### Crystals that contain arsenic: computed volume per atom and elastic constant C11

We calculate the volume per atom and elastic constant C11 of 13 crystals that contain arsenic with MACE-MPA-0, using MACE 0.3.16, and collect the results in the table below.

| crystal | volume per atom (Å³) | C11 (GPa) |
|---|---|---|
| RbMg2AsSe (I-4m2) | 32.6 | 49 |
| Cd2AsCl (R-3m) | 25.0 | 52 |
| GaSbAsP (R3m) | 28.1 | 69 |
| NaAs (P4/mmm) | 20.7 | 81 |
| Ga2AgAsSe2 (I-4m2) | 25.3 | 82 |
| Mn4Bi3As (P-6m2) | 21.5 | 90 |
| AlIn2As3 (P3m1) | 27.4 | 95 |
| PdGeAs (half-Heusler) | 18.9 | 109 |
| FeSiAs (half-Heusler) | 14.0 | 130 |
| Al2InAsP2 (P3m1) | 23.4 | 136 |
| Al3AsP2 (I-4m2) | 21.5 | 159 |
| NbAs (I4_1md) | 17.5 | 324 |
| Cr6SiAs (Pm-3) | 11.5 | 401 |

The largest value of the elastic constant C11 belongs to Cr6SiAs (401 GPa) and the smallest to RbMg2AsSe (49 GPa). In most cases a larger volume per atom comes with a lower elastic constant C11. A case that does not fit is the comparison of AlIn2As3 (volume per atom 27.4 Å³, elastic constant C11 95 GPa) with NaAs (volume per atom 20.7 Å³, elastic constant C11 81 GPa), where the larger volume per atom is accompanied by a higher elastic constant C11.